Results for crystals that contain zirconium: band gaps

We calculate band gaps for 17 crystals that contain zirconium with HSE06@PBE, running GPAW, and list the results below. We take structures that were relaxed beforehand with PBE+D3(BJ), not with the method of these calculations. The column of mean atomic mass comes from the chemical formula alone.

```
crystal    structure  mean atomic mass (u)  band gap (eV)
Zr2Se3S           Cm                  75.2            0.9
Zr3SnSe7S       P3m1                  81.4            1.0
ZrSnSe3S          Cm                  79.8            1.1
ZrHf2Se5S       P3m1                  97.2            1.1
ZrPtS4          P2/m                  69.1            1.2
ZrSn2S6         C2/m                  57.9            1.3
Zr2PtSnS8       C2/m                  62.7            1.3
ZrSe2         Pca2_1                  83.1            1.4
ZrHfS4          P2/m                  66.3            1.6
ZrHfS4        P2_1/m                  66.3            1.6
ZrHfS4          C2/m                  66.3            1.7
ZrS2        P4_2/nmc                  51.8            1.9
ZrHfSn2S8       P3m1                  63.6            1.9
ZrHfGe2O8       Pmm2                  45.2            2.4
ZrSnN2Cl2       C2/m                  51.5            2.5
Zr2SiGeO8       Pmm2                  34.3            3.1
Zr2BrN2Cl       Pmm2                  54.3            3.1
```

Mean band gap: 1.4 eV for the 12 crystals that contain sulfur, 2.5 eV for all others. The table shows the mean atomic mass mostly running against the band gap: larger band gap, lower mean atomic mass. Not every pair follows the pattern. For ZrHfS4 (C2/m) and ZrSn2S6, the band gaps are 1.7 eV and 1.3 eV, so ZrHfS4 (C2/m) has the larger band gap, yet the mean atomic masses are 66.3 u and 57.9 u, and the mean atomic mass of ZrHfS4 (C2/m) is the higher one. One more counterexample comes from ZrSe2 and Zr2Se3S. For band gap, we get 1.4 eV for ZrSe2 and 0.9 eV for Zr2Se3S. For mean atomic mass, we get 83.1 u for ZrSe2 and 75.2 u for Zr2Se3S. So ZrSe2 has the larger band gap but the higher mean atomic mass.